Entries: 13 crystals that contain iron. Columns: net spin moment per atom, degree of spin polarisation near the Fermi level and density of states near the Fermi level, as calculated with PW91 in FLEUR. Before these runs, all structures were relaxed using PBEsol. The mean atomic mass is not a calculated result. It follows from the formula.

```
crystal      structure  net moment per atom (μB)  degree of spin polarisation (%)  DOS within 0.2 eV of the Fermi level (states/eV per atom)  mean atomic mass (u)
La2TiFeO6       P4/mmm                       0.1                             61.2                                                      0.398                 47.75
FeNiB2            Amm2                       0.2                              8.4                                                      0.431                 34.04
TiFe2BiO6           R3                       0.0                             19.9                                                      0.730                 46.45
FeB               Pnma                       0.6                             75.3                                                      0.776                 33.33
FePd              R-3m                       1.6                             67.3                                                      0.826                 81.13
FeGe             P2_13                       0.5                             70.7                                                      0.834                 64.24
FeCu              R-3m                       1.2                             40.4                                                      0.885                 59.70
Fe2CoNi2          I4mm                       1.5                             48.9                                                      0.943                 57.60
FeGe          P6_3/mmc                       0.9                             59.0                                                      1.070                 64.24
Fe2Co5Ni        P4/mmm                       1.7                             61.0                                                      1.095                 58.13
FeCoNi            P3m1                       1.5                             63.2                                                      1.244                 57.82
Fe2CoNi           R-3m                       1.7                             41.1                                                      1.264                 57.33
FeGe       zinc blende                       0.9                             71.4                                                      1.827                 64.24
```

Crystals with a larger net spin moment per atom mostly have a higher density of states near the Fermi level. FePd and FeGe (zinc blende) run against this: FePd has the larger net spin moment per atom (1.6 μB against 0.9 μB), yet its density of states near the Fermi level is lower, 0.826 states/eV per atom against 1.827 states/eV per atom.

The density of states near the Fermi level is highest for FeGe (zinc blende) and lowest for La2TiFeO6, at 1.827 states/eV per atom and 0.398 states/eV per atom. Averaged over the 3 crystals that contain germanium, the density of states near the Fermi level is 1.244 states/eV per atom, against 0.859 states/eV per atom for the remaining ones.